The table below lists the volume per atom, estimated Vickers hardness and minimum optical phonon frequency I have calculated so far for 7 crystals that contain nitrogen, using PET-MAD-S 1.6 in UPET.

| crystal | volume per atom (Å³) | estimated Vickers hardness (GPa) | min. optical phonon at Γ (cm⁻¹) |
|---|---|---|---|
| Al5GaN6 (P31m) | 10.6 | 18.67 | 211.66 |
| Ge3Sn3N8 (Pm) | 14.5 | 6.97 | 66.83 |
| AlGaIn4N6 (Cm) | 13.9 | 11.05 | 77.23 |
| Ga4InAs4N (R3m) | 21.2 | 6.31 | 40.99 |
| Al2PN (Cm) | 14.7 | 11.14 | 148.02 |
| GaInN2 (P-4m2) | 13.4 | 11.71 | 152.22 |
| Al4P3N (R3m) | 17.8 | 7.69 | 95.44 |

I see a general tendency for a higher minimum optical phonon frequency to go with a higher estimated Vickers hardness. The trend does not hold for Al4P3N and AlGaIn4N6. Although the minimum optical phonon frequency of Al4P3N is higher (95.44 cm⁻¹ compared with 77.23 cm⁻¹), its estimated Vickers hardness of 7.69 GPa is lower than the 11.05 GPa of AlGaIn4N6. Al5GaN6 comes out with the highest estimated Vickers hardness in the table, 18.67 GPa, while the lowest estimated Vickers hardness, 6.31 GPa, belongs to Ga4InAs4N. The mean estimated Vickers hardness differs between the two groups, at 12.14 GPa for the 4 crystals that contain aluminium and 8.33 GPa for all others.